### Calculated defect formation energy, maximum shift of a host atom and outward shift of the neighbours of oxygen vacancies in crystals that contain oxygen

The table covers 12 oxygen vacancies in crystals that contain oxygen. Its columns give the defect formation energy, maximum shift of a host atom and outward shift of the neighbours, as calculated with MACE-MPA-0+D3(BJ) in MACE.

```
crystal	crystal structure	defect	defect formation energy (eV)	max. shift of a host atom (Å)	mean outward shift of neighbours (Å)
TiSnPb2O6	Amm2	O vacancy (site 2 of 5), cell of 29 atoms	3.2	0.670	-0.253
Hg2SiO4	Fddd	O vacancy, cell of 27 atoms	3.4	0.911	0.255
MgZnCdO3	P3m1	O vacancy (next to 3 Cd and 3 Zn), cell of 23 atoms	3.9	0.174	-0.054
Zn2CdO3	P3m1	O vacancy (site 4 of 6), cell of 35 atoms	3.9	0.546	-0.184
ZrHfO4	Pmmn	O vacancy (site 3 of 4), cell of 47 atoms	4.2	0.349	0.232
ZrTi3O8	Pmm2	O vacancy (site 5 of 6), cell of 47 atoms	4.4	0.601	0.210
TaNbO5	Amm2	O vacancy (next to 1 Nb and 1 Ta), +2.4% biaxial strain in the (001) plane, cell of 27 atoms	5.2	0.295	0.257
BaSrTi2O6	P4mm	O vacancy (site 3 of 4), cell of 29 atoms	5.2	0.181	0.149
ZrTi2Pb3O9	Pmm2	O vacancy (site 5 of 6), cell of 29 atoms	5.3	0.242	0.026
SiO2	C2	O vacancy (site 5 of 5), cell of 23 atoms	5.7	0.385	-0.165
ThSiO4	I4_1/amd	O vacancy, cell of 35 atoms	5.9	0.134	-0.127
SiGeN2O	Cm	O vacancy (next to 2 Si), cell of 29 atoms	6.1	0.254	-0.245
```

Of the crystals in the table, the O vacancy in TaNbO5 has the largest outward shift of the neighbours, at 0.257 Å. The O vacancy in TiSnPb2O6 has the smallest, at -0.253 Å. Knowing the defect formation energy of a crystal in this table says little about its outward shift of the neighbours. With a defect formation energy of 5.2 eV, the O vacancy in TaNbO5 is close to the O vacancy in ZrTi2Pb3O9 at 5.3 eV. Yet the outward shift of the neighbours of the O vacancy in TaNbO5 is 0.257 Å, against 0.026 Å for the O vacancy in ZrTi2Pb3O9. Averaged over the 3 crystals that contain zirconium, the outward shift of the neighbours is 0.156 Å. Averaged over the others, it is -0.041 Å.

The energies refer to neutral defects, with atoms exchanged with the pure elements.